## Crystals that contain iron: elastic constant C33, shear modulus and elastic constant C13

We ran SevenNet-l3i5 in SevenNet on 8 crystals that contain iron. What came out is the elastic constant C33, shear modulus and elastic constant C13 you see in the table.

```
crystal,C33 (GPa),shear modulus (GPa),C13 (GPa)
FePdSi4 (R-3m),179.12,17,119
FeNiPt2 (P-6m2),381.63,62,217
MnFe3CoNi3 (P-4m2),148.52,63,77
Sr3Fe2NiO6 (P4/mmm),142.74,48,42
Fe3Ni3Pt2 (P-4m2),243.43,51,152
FeNi4Pt2 (R-3m),377.06,67,173
Fe2BiP (P-6m2),175.55,30,57
FePt5 (P-3m1),290.13,68,122
```

Which crystal has the highest elastic constant C13? That's FeNiPt2, at 217 GPa. The lowest belongs to Sr3Fe2NiO6, at 42 GPa. Put the elastic constant C13 next to the elastic constant C33. Mostly, when one goes up, so does the other. Here's an exception. The elastic constant C13 of MnFe3CoNi3, 77 GPa, is higher than the 57 GPa of Fe2BiP. Even so, the elastic constant C33 of MnFe3CoNi3 is lower: 148.52 GPa, where Fe2BiP has 175.55 GPa.